Phonon-limited hole mobility at 300 K, c-axis phonon-limited electron mobility at 300 K and mean nearest-neighbour distance for a set of crystals that contain calcium

Table 1 lists the phonon-limited hole mobility at 300 K, c-axis phonon-limited electron mobility at 300 K and mean nearest-neighbour distance of 7 crystals that contain calcium, calculated at the r2SCAN level with VASP 6.6.1. Mobilities combine HSE06 bands (VASP) with GGA electron–phonon couplings (Quantum ESPRESSO). The column of mean atomic masses follows from the composition alone and required no calculation.

```
crystal           hole mobility at 300 K (cm²/(V s))  mean atomic mass (u)  c-axis phonon-limited electron mobility at 300 K (cm²/(V s))  mean nearest-neighbour distance (Å)
Ca2TeSe (R-3m)                                 62.79                  71.7                                                         75.12                               3.0512
Ca2TeS (R-3m)                                  62.41                  60.0                                                         73.16                               2.9756
SrCa2Te3 (P-3m1)                               59.12                  91.8                                                         76.15                               3.2294
SrCaTe2 (R-3m)                                 55.18                  95.7                                                         73.25                               3.2486
Ca2TeSe (P-6m2)                                42.38                  71.7                                                         48.56                               3.0714
Ca3SeS2 (P-3m1)                                28.80                  43.9                                                         71.47                               2.8806
SrCa2As2 (P-3m1)                               19.43                  63.5                                                         23.00                               2.9945
```

The phonon-limited hole mobility at 300 K ranges from 19.43 cm²/(V s) for SrCa2As2 to 62.79 cm²/(V s) for Ca2TeSe (R-3m). With few exceptions, the c-axis phonon-limited electron mobility at 300 K is higher where the phonon-limited hole mobility at 300 K is higher. Exceptions do occur. Ca2TeSe (R-3m) has a higher phonon-limited hole mobility at 300 K than SrCa2Te3 (62.79 cm²/(V s) against 59.12 cm²/(V s)), yet its c-axis phonon-limited electron mobility at 300 K is lower (75.12 cm²/(V s) against 76.15 cm²/(V s)).